For 6 crystals of space group Pm-3m, the net spin moments per atom were calculated with LDA using Quantum ESPRESSO 7.5, and the results are collected in the table below. Note on the mean atomic mass: it follows from the composition and is not an output of the calculations.

| crystal | mean atomic mass (u) | net moment per atom (μB) |
|---|---|---|
| Fe4As | 60 | 1.89 |
| Fe4N | 47 | 1.35 |
| Mn3ZnN | 49 | 0.68 |
| Mn3GaN | 50 | 0.52 |
| AlFe3C | 41 | 0.24 |
| Ti3VN4 | 31 | 0.00 |

There is a broad tendency for a larger net spin moment per atom to go with a higher mean atomic mass. Fe4N and Mn3GaN go against this tendency. Fe4N has the larger net spin moment per atom (1.35 μB against 0.52 μB), yet its mean atomic mass is lower (47 u against 50 u). The mean net spin moment per atom is 1.16 μB among the 3 crystals that contain iron and 0.40 μB among the rest. The largest net spin moment per atom in the table belongs to Fe4As, at 1.89 μB, and the smallest to Ti3VN4, at 0.00 μB.